Calculated density of states near the Fermi level and Fermi velocity of crystals with the Heusler structure

Here we look at 7 crystals with the Heusler structure. For each of them the table gives the density of states near the Fermi level and Fermi velocity, calculated with PBEsol+SOC in Elk 10.4.9. The crystal structures were relaxed beforehand with r2SCAN, a different method from the one used for these values.

```json
[
  {"crystal": "CuPd2Sn", "DOS within 0.2 eV of the Fermi level (states/eV per atom)": 0.39, "mean Fermi velocity (×10⁵ m/s)": 8.94},
  {"crystal": "HfPt2Sn", "DOS within 0.2 eV of the Fermi level (states/eV per atom)": 0.52, "mean Fermi velocity (×10⁵ m/s)": 6.29},
  {"crystal": "HfNi2Sn", "DOS within 0.2 eV of the Fermi level (states/eV per atom)": 0.54, "mean Fermi velocity (×10⁵ m/s)": 3.93},
  {"crystal": "CuAg2Sn", "DOS within 0.2 eV of the Fermi level (states/eV per atom)": 0.22, "mean Fermi velocity (×10⁵ m/s)": 11.52},
  {"crystal": "Ni2CuSn", "DOS within 0.2 eV of the Fermi level (states/eV per atom)": 0.55, "mean Fermi velocity (×10⁵ m/s)": 6.10},
  {"crystal": "Co2CuSn", "DOS within 0.2 eV of the Fermi level (states/eV per atom)": 0.87, "mean Fermi velocity (×10⁵ m/s)": 2.44},
  {"crystal": "CuAu2Sn", "DOS within 0.2 eV of the Fermi level (states/eV per atom)": 0.27, "mean Fermi velocity (×10⁵ m/s)": 8.75}
]
```

If we compare the Fermi velocity with the density of states near the Fermi level, we see a general tendency for a higher Fermi velocity to come with a lower density of states near the Fermi level. CuPd2Sn and CuAu2Sn are one example that goes against this tendency. CuPd2Sn has the higher Fermi velocity (8.94 ×10⁵ m/s against 8.75 ×10⁵ m/s), but its density of states near the Fermi level is higher: 0.39 states/eV per atom against 0.27 states/eV per atom.